Computed work function and maximum atomic spin moment for films with (111) faces

The table lists the work function and maximum atomic spin moment of 8 films with (111) faces, all calculated with r2SCAN in VASP. A prior relaxation with PBEsol supplies the crystal structures for these calculations.

```
crystal,crystal structure,film,work function (eV),max. spin moment of an atom (μB)
Co3Pt(111),Cu3Au type,4.2 Å,5.04,2.072
Fe3Pt(111),Cu3Au type,8.5 Å,5.00,3.101
FePt3(111),Cu3Au type,8.9 Å,5.33,3.492
CrAu3(111),Cu3Au type,9.3 Å,4.89,4.083
Ni(111),fcc,8.0 Å,4.93,0.805
MnPt3(111),Cu3Au type,8.9 Å,5.15,4.170
Fe3Ni(111),Cu3Au type,8.0 Å,5.08,2.931
FePd3(111),Cu3Au type,4.4 Å,4.97,3.508
```

At the top of the range in work function stands FePt3(111) with 5.33 eV. At the bottom stands CrAu3(111) with 4.89 eV. The maximum atomic spin moment varies from crystal to crystal without any evident link to the work function. Of the crystals in the table, 4 contain platinum. Their mean work function is 5.13 eV, against 4.97 eV for the remainder.